In the table that follows, 9 films that contain magnesium are listed together with their ionisation energy, minimum direct gap and electron affinity, as calculated with PBE+D3 in CP2K. All calculations were performed on structures that had been relaxed with PBEsol beforehand.

| crystal | crystal structure | film | ionisation energy (eV) | minimum direct gap (eV) | electron affinity (eV) |
|---|---|---|---|---|---|
| CaMg3Zn2O6(10-10) | – | 10 Å, Ca at the surface | 2.89 | 0.6 | 2.333 |
| Mg2SiSnN4(100) | I-4 | 4.7 Å | 4.44 | 0.9 | 3.647 |
| Mg2ZnO3(11-20) | P-3m1 | 6.0 Å | 4.71 | 1.2 | 3.472 |
| MgGeAsP(11-20) | R3m | 4.0 Å | 5.66 | 1.3 | 4.347 |
| Mg2ZnS3(11-20) | P-3m1 | 7.3 Å | 5.33 | 1.6 | 3.690 |
| MgZn3O4(11-20) | P3m1 | 4.9 Å | 5.86 | 1.9 | 3.960 |
| MgZn5O6(10-10) | P31m | 4.9 Å | 6.22 | 2.0 | 4.265 |
| MgZnO2(110) | P4/mmm | 4.2 Å | 4.70 | 2.7 | 3.410 |
| MgSiO3(001) | C2/c | 4.9 Å | 5.82 | 3.3 | 2.493 |

The values of the minimum direct gap extend from 0.6 eV, obtained for CaMg3Zn2O6(10-10), up to 3.3 eV, obtained for MgSiO3(001). The minimum direct gap and the ionisation energy are broadly related in the same sense, a larger minimum direct gap usually going with a higher ionisation energy. Comparison of MgZnO2(110) with MgGeAsP(11-20) shows a departure from this pattern. The minimum direct gap of MgZnO2(110) is larger (2.7 eV compared with 1.3 eV), whereas its ionisation energy is lower (4.70 eV compared with 5.66 eV). A further exception is provided by MgSiO3(001) and MgZn5O6(10-10). The larger minimum direct gap is found for MgSiO3(001) (3.3 eV against 2.0 eV), yet its ionisation energy of 5.82 eV is lower than the 6.22 eV obtained for MgZn5O6(10-10).